# Crystals that contain mercury: density, formation energy and mean nearest-neighbour distance

Calculations with PBEsol, run in VASP, supplied the density, formation energy and mean nearest-neighbour distance of the 9 crystals that contain mercury collected in the table below. The mean atomic mass listed in the table is not a result of the calculations. It follows directly from the chemical formula.

```
crystal         structure  density (g/cm³)  formation energy (eV/atom)  mean atomic mass (u)  mean nearest-neighbour distance (Å)
HgCdTe2            P4/mmm             8.70                       −0.16                142.05                                2.994
Cd2HgF6              C2/m             7.39                       −1.92                 59.93                                2.340
Cd3HgPb2Te4Se2         Cm             7.00                       −0.33                135.05                                2.746
HgPbTe2              P3m1             6.92                       −0.11                165.75                                2.887
HgGeSb2               R3m             6.78                        0.16                129.19                                2.687
Cd3Hg2Se5           I-4m2             6.59                       −0.41                113.33                                2.643
Cd3Hg3SeS5             Cm             6.33                       −0.39                 98.19                                2.545
Mg2HgPbSe4           P3m1             5.42                       −0.70                 96.54                                2.633
Mg5HgTe3Se2S           Cm             4.25                       −0.88                 74.58                                2.596
```

The formation energy spans a range from −1.92 eV/atom for Cd2HgF6 up to 0.16 eV/atom for HgGeSb2. There is a general trend linking the two properties. Crystals whose formation energy is higher mostly have a mean atomic mass that is higher too. The comparison between HgGeSb2 and HgCdTe2 breaks the pattern. The formation energy is 0.16 eV/atom for HgGeSb2 and −0.16 eV/atom for HgCdTe2, but the mean atomic mass of HgGeSb2, 129.19 u, is lower than the 142.05 u found for HgCdTe2.